# Crystals of three elements: calculated formation energy and mean nearest-neighbour distance

Using VASP with PBEsol, formation energy and mean nearest-neighbour distance were calculated for 12 crystals of three elements. The table gives the results. No calculation lies behind the mean atomic mass. It is fixed by the composition in the formula.

| crystal | formation energy (eV/atom) | mean nearest-neighbour distance (Å) | mean atomic mass (u) |
|---|---|---|---|
| SrLaSn8 (Amm2) | −0.45 | 3.1567 | 117.62 |
| La3Pt3Sb4 (I-43d) | −1.09 | 2.8510 | 148.90 |
| Sc3AuPt2 (P-3m1) | −1.07 | 2.8163 | 120.33 |
| Cd2PbSe3 (P3m1) | −0.44 | 2.6839 | 111.49 |
| NbCoSn (half-Heusler) | −0.39 | 2.5509 | 90.18 |
| Ga2In5P7 (R3m) | −0.23 | 2.4661 | 66.45 |
| LuNi4As2 (P4_2/mnm) | −0.67 | 2.4211 | 79.94 |
| Si4GeSn (Pmma) | 0.09 | 2.4126 | 50.61 |
| LiSnN (P6_3mc) | −0.29 | 2.1905 | 46.55 |
| SrTaO3 (cubic perovskite) | −2.98 | 2.1780 | 63.31 |
| TiVB2 (Amm2) | −0.89 | 2.0310 | 30.11 |
| ZrZnO3 (R3c) | −2.64 | 2.0119 | 40.92 |

The mean nearest-neighbour distance mostly follows the mean atomic mass: the higher the one, the larger the other, with some exceptions. La3Pt3Sb4 and SrLaSn8 go against this: La3Pt3Sb4 has the higher mean atomic mass (148.90 u against 117.62 u), yet its mean nearest-neighbour distance is smaller, 2.8510 Å against 3.1567 Å. At 3.1567 Å, the mean nearest-neighbour distance of SrLaSn8 is the largest in the set, while ZrZnO3 sits at the bottom with 2.0119 Å.